**Calculated defect formation energy and maximum shift of a host atom of hydrogen interstitials**

We report calculated defect formation energy and maximum shift of a host atom for 6 hydrogen interstitials. Calculations used PBE in Quantum ESPRESSO 7.5.

| crystal | crystal structure | defect | defect formation energy (eV) | max. shift of a host atom (Å) |
|---|---|---|---|---|
| V | bcc | H interstitial, cell of 33 atoms | −0.360 | 0.09 |
| LaIn3 | Cu3Au type | H interstitial, cell of 33 atoms | 0.292 | 0.19 |
| Si5GeN8 | I-4 | H interstitial, cell of 29 atoms | 2.738 | 0.28 |
| NbO2 | I4_1/a | H interstitial, cell of 25 atoms | 0.979 | 0.32 |
| LaAlO3 | Imma | H interstitial, cell of 41 atoms | 3.489 | 0.40 |
| Si | I4_1/amd | H interstitial, +1% biaxial strain in the (001) plane, cell of 33 atoms | 1.443 | 0.43 |

Among the listed crystals, maximum shift of a host atom is largest for the H interstitial in Si (0.43 Å) and smallest for the H interstitial in V (0.09 Å). Crystals with a higher defect formation energy tend to have a larger maximum shift of a host atom. The H interstitial in Si5GeN8 deviates from this trend: its defect formation energy (2.738 eV) exceeds that of the H interstitial in NbO2 (0.979 eV), yet its maximum shift of a host atom (0.28 Å) is smaller than that of the H interstitial in NbO2 (0.32 Å).